The table below lists the elastic constant C33, formation energy and lattice parameter a of 11 crystals of space group I-42m, all calculated with PBEsol in SIESTA.

\begin{tabular}{lrrr}
\hline
crystal & C33 (GPa) & formation energy (eV/atom) & a (Å) \\
\hline
Mg2AlAuTe4 & 54.6 & -0.463 & 6.37 \\
CdAg2SiS4 & 85.2 & -0.475 & 5.53 \\
InCd2CuS4 & 89.1 & -0.594 & 5.65 \\
NaMg2AlTe4 & 29.4 & -0.708 & 6.77 \\
Mg2AlAgSe4 & 58.8 & -0.896 & 6.01 \\
LiMg2AlSe4 & 52.8 & -1.157 & 5.95 \\
SrLi2GeS4 & 60.4 & -1.415 & 6.56 \\
Li3BiO4 & 67.9 & -1.527 & 4.62 \\
Li3PO4 & 98.4 & -2.422 & 4.36 \\
Li3VO4 & 93.0 & -2.471 & 4.44 \\
Li3NbO4 & 85.0 & -2.492 & 4.52 \\
\hline
\end{tabular}

Of the crystals in the table, Li3PO4 has the highest elastic constant C33 (98.4 GPa) and NaMg2AlTe4 has the lowest elastic constant C33 (29.4 GPa). There is a general tendency for the elastic constant C33 to be lower where the lattice parameter a is larger. SrLi2GeS4 goes against this. Its lattice parameter a is larger than that of LiMg2AlSe4 (6.56 Å against 5.95 Å), yet its elastic constant C33 is higher (60.4 GPa against 52.8 GPa). Another case that does not fit is InCd2CuS4 against Li3BiO4. Although InCd2CuS4 has the larger lattice parameter a, at 5.65 Å rather than 4.62 Å, its elastic constant C33 of 89.1 GPa is higher than the 67.9 GPa calculated for Li3BiO4. Taking the 4 crystals that contain magnesium on their own gives a mean elastic constant C33 of 48.9 GPa, while the rest of the table averages 82.7 GPa.

Calculations of this kind do not show whether all of these crystals can actually be made, and some of them exist only on paper.